This table holds calculated Young's modulus and degree of spin polarisation near the Fermi level for 6 crystals that contain nitrogen. The method is PBE, and the program is VASP 6.6.1.

```
crystal  structure  Young's modulus (GPa)  degree of spin polarisation (%)
Fe3PdN       Pm-3m                 220.48                               69
V3InN4       Pm-3m                 292.19                               65
Cr2CN       P4/mmm                 334.08                               36
Mn3PdN       Pm-3m                 179.52                               30
Hf3CrN4      Pm-3m                 395.89                               14
HfVCN       P4/mmm                 424.87                               11
```

The degree of spin polarisation near the Fermi level ranges from 11 % for HfVCN up to 69 % for Fe3PdN. Crystals with a higher degree of spin polarisation near the Fermi level mostly have a lower Young's modulus. V3InN4 and Mn3PdN go against this. V3InN4 has the higher degree of spin polarisation near the Fermi level, 65 % to 30 %, while its Young's modulus of 292.19 GPa is higher than the 179.52 GPa of Mn3PdN.